Table of densities for crystals that contain nitrogen

Calculations with PBEsol+D3(BJ) in the unnamed code were carried out for 9 crystals that contain nitrogen, and the resulting densities are collected below. Unlike the other values, the mean atomic mass was not calculated but taken from the formula.

```
crystal	structure	density (g/cm³)	mean atomic mass (u)
BN	P6_3/mmc	2.4	12.4
TaN	P-62m	14.7	97.5
ZrN	rock salt	7.6	52.6
GaN	wurtzite	6.2	41.9
TaN	WC type	15.5	97.5
BN	zinc blende	3.6	12.4
BN	Cm	2.4	12.4
TaN	CsCl type	16.4	97.5
TaN	rock salt	15.8	97.5
```

The density and the mean atomic mass tend to rise together, with a higher density usually accompanied by a higher mean atomic mass. Among the 4 crystals that contain tantalum, the density averages 15.6 g/cm³, against 4.4 g/cm³ among the others.